Listed here are 11 sheets that contain hafnium with their mean nearest-neighbour distance and minimum direct gap, as calculated with PBEsol in Quantum ESPRESSO 7.5.

```json
[
  {"crystal": "ZrHfO4", "mean nearest-neighbour distance (Å)": 2.09, "minimum direct gap (eV)": 4.724},
  {"crystal": "HfSnO3", "mean nearest-neighbour distance (Å)": 2.10, "minimum direct gap (eV)": 3.829},
  {"crystal": "Hf2BrN2F", "mean nearest-neighbour distance (Å)": 2.27, "minimum direct gap (eV)": 2.460},
  {"crystal": "HfSeO", "mean nearest-neighbour distance (Å)": 2.29, "minimum direct gap (eV)": 1.636},
  {"crystal": "Hf2BrN2Cl", "mean nearest-neighbour distance (Å)": 2.34, "minimum direct gap (eV)": 2.447},
  {"crystal": "Hf2IBrN2", "mean nearest-neighbour distance (Å)": 2.41, "minimum direct gap (eV)": 2.268},
  {"crystal": "Hf3SeS5", "mean nearest-neighbour distance (Å)": 2.57, "minimum direct gap (eV)": 1.668},
  {"crystal": "HfSn2Se3S3", "mean nearest-neighbour distance (Å)": 2.58, "minimum direct gap (eV)": 0.925},
  {"crystal": "ZrHfTiSe6", "mean nearest-neighbour distance (Å)": 2.59, "minimum direct gap (eV)": 0.607},
  {"crystal": "Hf2Se3S", "mean nearest-neighbour distance (Å)": 2.59, "minimum direct gap (eV)": 0.553},
  {"crystal": "Hf2TeSeS2", "mean nearest-neighbour distance (Å)": 2.60, "minimum direct gap (eV)": 0.276}
]
```

Where one crystal has a larger mean nearest-neighbour distance than another, its minimum direct gap is usually smaller. The tendency does not hold for Hf2IBrN2 and HfSeO: with 2.41 Å the mean nearest-neighbour distance of Hf2IBrN2 is larger than the 2.29 Å of HfSeO, while the minimum direct gap of Hf2IBrN2, 2.268 eV, is larger than that of HfSeO, 1.636 eV. No crystal here exceeds the minimum direct gap of ZrHfO4, which is 4.724 eV, and none falls below that of Hf2TeSeS2, which is 0.276 eV.